# Crystals that contain selenium: calculated volume per atom and transverse speed of sound

We calculated the volume per atom and transverse speed of sound for 15 crystals that contain selenium and collected the results in the table below. The method was Stillinger-Weber, and the program was LAMMPS.

```
crystal,volume per atom (Å³),transverse speed of sound (km/s)
Zn5HgSe3S3 (P3m1),22.3,2.4
Zn4TeSe3 (Pmm2),24.3,2.4
ZnCd3SeS3 (P3m1),24.3,2.8
Zn4Te2SeS (Amm2),24.9,2.5
Cd3SeS2 (Imm2),25.8,2.7
Zn6Te4SeS (C222),26.0,2.3
ZnCdHgSe3 (C222_1),26.1,2.0
Cd12Te2SeS9 (P31m),26.4,2.6
Cd6TeSe3S2 (P2),26.6,1.8
Zn3HgTe2Se2 (Pm),26.6,2.0
Cd5TeSe2S2 (Imm2),27.6,2.4
Cd6Te3SeS2 (P31m),29.7,2.1
ZnCd4HgTe3Se3 (Cm),29.8,1.9
Hg8Te6SeS (Pmm2),31.7,1.4
Cd2Hg3Te4Se (C2),32.5,1.6
```

The transverse speed of sound and the volume per atom tended to move in opposite directions. Crystals whose transverse speed of sound was higher mostly had a volume per atom that was smaller. The trend did not hold for every pair. Cd3SeS2 had the higher transverse speed of sound (2.7 km/s against 2.4 km/s), yet its volume per atom (25.8 Å³) was larger than that of Zn5HgSe3S3 (22.3 Å³).

The 11 crystals that contain tellurium had a mean volume per atom of 27.8 Å³. For the other crystals the mean was 24.6 Å³. The volume per atom was largest for Cd2Hg3Te4Se at 32.5 Å³ and smallest for Zn5HgSe3S3 at 22.3 Å³.